We ran SevenNet-0 calculations in SevenNet 0.13.0 for 10 crystals of four elements. The table shows the resulting density and mean nearest-neighbour distance. The mean atomic mass does not come from the calculations. You can get it from the formula alone.

| crystal | density (g/cm³) | mean atomic mass (u) | mean nearest-neighbour distance (Å) |
|---|---|---|---|
| TiSi2SnO8 (P3) | 2.48 | 29 | 1.713 |
| LaCN2Cl (P2_1/m) | 4.38 | 43 | 1.862 |
| ZrTi2GeO8 (Cmm2) | 4.82 | 32 | 1.954 |
| InSbOF5 (C2/m) | 4.56 | 43 | 2.000 |
| LaY2AlO6 (Cmc2_1) | 5.16 | 44 | 2.019 |
| HfTa2V4N7 (C2/m) | 9.97 | 60 | 2.076 |
| NiSnBi2O6 (R3) | 8.43 | 69 | 2.131 |
| Sr4RuSbO8 (C2/m) | 5.59 | 50 | 2.142 |
| ZrSi3Ge2C2 (P3m1) | 4.64 | 43 | 2.163 |
| ZrHfTiN3 (Imm2) | 8.81 | 60 | 2.214 |

- Of all crystals in the table, ZrHfTiN3 has the largest mean nearest-neighbour distance (2.214 Å). TiSi2SnO8 has the smallest mean nearest-neighbour distance (1.713 Å).
- Compare the density and mean nearest-neighbour distance columns. Mostly, where the density is higher, the mean nearest-neighbour distance is larger too.
- The trend is not strict. For HfTa2V4N7 the density is 9.97 g/cm³, for ZrSi3Ge2C2 it is 4.64 g/cm³. So HfTa2V4N7 has the higher density. But the mean nearest-neighbour distance of HfTa2V4N7 (2.076 Å) is smaller than that of ZrSi3Ge2C2 (2.163 Å).